# Table of change in volume per atom and distance to the site's neighbours: antimony-doped crystals

I computed the change in volume per atom and distance to the site's neighbours for 10 antimony-doped crystals with r2SCAN, using GPAW, and collect the results in the following table.

```
crystal     crystal structure                      defect  change in volume (%)  mean distance to neighbours (Å)
Si3Ge3N8                  P-6  Sb-doped, cell of 28 atoms                 3.958                             2.02
YAl2Ge2                 P-3m1  Sb-doped, cell of 30 atoms                 2.150                             2.72
Zn5CdSe3S3               P3m1  Sb-doped, cell of 36 atoms                 2.130                             2.56
In6As5P                    Pm  Sb-doped, cell of 24 atoms                 1.825                             2.76
ZnAlAsSe                  R3m  Sb-doped, cell of 28 atoms                 1.609                             2.57
Si7Ge3                     Cm  Sb-doped, cell of 30 atoms                 1.181                             2.58
GeTe                      R3m  Sb-doped, cell of 32 atoms                 0.429                             3.11
Au5Sn                     R32  Sb-doped, cell of 24 atoms                 0.343                             2.99
Si3Ge2Sn                 P3m1  Sb-doped, cell of 24 atoms                 0.248                             2.61
Au2Pb             cubic Laves  Sb-doped, cell of 24 atoms                -0.181                             3.37
```

- In most cases, the crystal with the larger change in volume per atom has the smaller distance to the site's neighbours.
- I note an exception in Sb-doped YAl2Ge2 and Sb-doped ZnAlAsSe: Sb-doped YAl2Ge2 has the larger change in volume per atom (2.150 %, against 1.609 % for Sb-doped ZnAlAsSe), while its distance to the site's neighbours of 2.72 Å is larger than the 2.57 Å of Sb-doped ZnAlAsSe.
- Comparing Sb-doped In6As5P with Sb-doped Si7Ge3 gives another exception: although Sb-doped In6As5P has the larger change in volume per atom, 1.825 % against 1.181 %, its distance to the site's neighbours (2.76 Å) is larger than that of Sb-doped Si7Ge3 (2.58 Å).
- Among these crystals, the change in volume per atom of Sb-doped Si3Ge3N8 is largest, at 3.958 %, while that of Sb-doped Au2Pb is smallest, at -0.181 %.